Calculated mean nearest-neighbour distance and estimated Vickers hardness for crystals that contain indium

This page collects the calculated mean nearest-neighbour distance and estimated Vickers hardness of 8 crystals that contain indium, obtained with MACE-MPA-0+D3(BJ) in MACE.

```json
[
  {"crystal": "In4AsP3 (Amm2)", "mean nearest-neighbour distance (Å)": 2.5710, "estimated Vickers hardness (GPa)": 3.90},
  {"crystal": "In8As5P3 (P2)", "mean nearest-neighbour distance (Å)": 2.5909, "estimated Vickers hardness (GPa)": 3.55},
  {"crystal": "Ga3InSb4 (P-43m)", "mean nearest-neighbour distance (Å)": 2.6825, "estimated Vickers hardness (GPa)": 3.39},
  {"crystal": "In3As2P (Cmc2_1)", "mean nearest-neighbour distance (Å)": 2.5823, "estimated Vickers hardness (GPa)": 3.75},
  {"crystal": "AlIn2AsP2 (P3m1)", "mean nearest-neighbour distance (Å)": 2.4949, "estimated Vickers hardness (GPa)": 4.50},
  {"crystal": "Al2Ga3InAs6 (C222)", "mean nearest-neighbour distance (Å)": 2.4723, "estimated Vickers hardness (GPa)": 4.67},
  {"crystal": "GaIn4Sb2As3 (Cm)", "mean nearest-neighbour distance (Å)": 2.6159, "estimated Vickers hardness (GPa)": 3.02},
  {"crystal": "Al2GaIn4P7 (R3m)", "mean nearest-neighbour distance (Å)": 2.4302, "estimated Vickers hardness (GPa)": 5.28}
]
```

Crystals with a higher estimated Vickers hardness mostly have a smaller mean nearest-neighbour distance. Not all crystals follow this. Ga3InSb4 has a higher estimated Vickers hardness than GaIn4Sb2As3 (3.39 GPa against 3.02 GPa) but a larger mean nearest-neighbour distance (2.6825 Å against 2.6159 Å). Ga3InSb4 has the largest mean nearest-neighbour distance in the table, 2.6825 Å, and Al2GaIn4P7 the smallest mean nearest-neighbour distance, 2.4302 Å.